### Band gap, mean nearest-neighbour distance and effective electron mass of crystals of space group R-3

Below you will find 11 crystals of space group R-3 with their band gap, mean nearest-neighbour distance and effective electron mass, all of them computed with rev-vdW-DF2 in VASP 6.6.1.

```
crystal    band gap (eV)  mean nearest-neighbour distance (Å)  electron mass (mₑ)
HfSnO3               2.3                                 2.10                 1.0
Si3SnO6              1.1                                 1.85                 2.1
Ge2H2O3              4.2                                 1.63                 1.1
Sn2S3O12             2.8                                 1.57                 1.7
Si2H2O3              6.1                                 1.54                 1.2
CdPTe3               0.4                                 2.55                 0.2
ZnPTe3               0.5                                 2.51                 0.2
GeSiO3               2.8                                 1.83                 1.0
AsI3                 1.9                                 2.84                 0.5
AgBiP2Se6            1.1                                 2.35                 0.2
CdPSe3               1.1                                 2.34                 0.2
```

The band gap and the mean nearest-neighbour distance mostly move in opposite directions here: when the band gap is larger, the mean nearest-neighbour distance tends to be smaller. This does not hold for AsI3 and Si3SnO6. Although AsI3 has a larger band gap, 1.9 eV against 1.1 eV, its mean nearest-neighbour distance of 2.84 Å is larger than the 1.85 Å of Si3SnO6. The smallest band gap belongs to CdPTe3, at 0.4 eV. The largest belongs to Si2H2O3, at 6.1 eV. If you separate the 4 crystals that contain phosphorus from the others, the mean band gap comes to 0.8 eV for them and 3.0 eV for the rest.